## Computed values of ionisation energy and minimum direct gap for films that contain aluminium

For 9 films that contain aluminium, the ionisation energy and minimum direct gap were calculated with PBE+D3(BJ), using VASP, and the results are collected in the following table. All structures used here had been relaxed beforehand, with PBE.

```
crystal            crystal structure                     film  ionisation energy (eV)  minimum direct gap (eV)
Al2InSbP2(010)                     –  12 Å, Sb at the surface                     4.4                     0.87
AlGa2Sb2As(010)                 Imm2                    8.6 Å                     4.7                     0.78
AlGa2SbAs2(11-20)               P3m1                    8.3 Å                     4.9                     1.21
GaAlAs2(11-20)                   R3m                   10.2 Å                     5.1                     1.03
Al2GaAs3(100)                   Imm2                    6.1 Å                     5.2                     0.73
Al2AsP(11-20)                    R3m                    7.9 Å                     5.5                     1.51
AlN(10-10)                  wurtzite                    8.1 Å                     5.6                     2.59
Al2InP3(100)                  Cmc2_1                    6.0 Å                     5.8                     1.66
LaAlO3(100)                   I4/mcm                   10.8 Å                     6.1                     3.80
```

The largest minimum direct gap in the table is found for LaAlO3(100), at 3.80 eV, and the smallest minimum direct gap for Al2GaAs3(100), at 0.73 eV. The minimum direct gap and the ionisation energy are seen to rise together in most cases, so that crystals with a larger minimum direct gap tend to show a higher ionisation energy. Exceptions do occur. For Al2InSbP2(010), a minimum direct gap of 0.87 eV is found together with an ionisation energy of 4.4 eV, and for Al2GaAs3(100), a minimum direct gap of 0.73 eV together with an ionisation energy of 5.2 eV. Thus Al2InSbP2(010) has the larger minimum direct gap, but its ionisation energy is lower. Averaged over the 5 crystals that contain arsenic, the minimum direct gap comes to 1.05 eV, against 2.23 eV for the crystals that do not.